The following table contains calculated values of formation energy, lattice parameter b and lattice parameter a for 9 crystals of space group Immm that contain nitrogen. The calculations were carried out in UPET 0.3.1 with PET-OMAD-S. It should be kept in mind that the mean atomic mass follows from the formula and is not a result of the calculations.

\begin{tabular}{lrrrr}
\hline
crystal & mean atomic mass (u) & formation energy (eV/atom) & b (Å) & a (Å) \\
\hline
Hf3AlN2 & 98.4 & -0.9654 & 5.1467 & 3.1831 \\
Hf3GaN2 & 105.5 & -1.1298 & 5.0335 & 3.2121 \\
Sc5In2N7 & 39.5 & -1.4151 & 4.5316 & 3.2037 \\
Hf3BN2 & 95.7 & -1.5462 & 4.5856 & 3.2491 \\
Sc2AlN3 & 26.5 & -1.7635 & 4.4178 & 3.0525 \\
ZrTi4N5 & 35.3 & -1.9260 & 4.2942 & 3.0220 \\
Hf2Ti5N7 & 49.6 & -1.9334 & 4.3089 & 3.0424 \\
ZrHf4N5 & 87.5 & -1.9471 & 4.5075 & 3.1871 \\
ScTi2N3 & 30.5 & -2.0141 & 4.2841 & 3.0180 \\
\hline
\end{tabular}

As a rule, crystals with a larger lattice parameter b are seen to have a larger lattice parameter a as well, although there are exceptions. The trend does not hold everywhere. Compared with Sc5In2N7, Hf3AlN2 has a larger lattice parameter b (5.1467 Å against 4.5316 Å), but its lattice parameter a is smaller (3.1831 Å against 3.2037 Å). A mean lattice parameter a of 3.0275 Å is found for the 3 crystals that contain titanium, and one of 3.1813 Å for all the others.